Band gaps of crystals of space group R-3

Calculated values of band gaps for 6 crystals of space group R-3 follow. Method: HSE06. Program: VASP 6.6.1. All calculations use structures relaxed earlier with PBE. The mean atomic mass is taken from the formula, not from any calculation.

```
crystal  mean atomic mass (u)  band gap (eV)
ScGaO3                  32.54           6.03
CaPdCl6                 44.90           2.32
CaPdBr6                 78.24           1.61
CaPdF6                  32.56           4.25
Al2O3                   20.39           7.49
ScIn3O6                 48.54           3.37
```

The band gap is largest for Al2O3 and smallest for CaPdBr6, at 7.49 eV and 1.61 eV. Crystals with a higher mean atomic mass mostly have a smaller band gap. The tendency fails for ScIn3O6 compared with CaPdCl6: mean atomic mass 48.54 u against 44.90 u, yet band gap 3.37 eV against 2.32 eV, so its band gap is larger despite its higher mean atomic mass. Down the group, the band gap decreases step by step: CaPdF6 4.25 eV, CaPdCl6 2.32 eV, CaPdBr6 1.61 eV.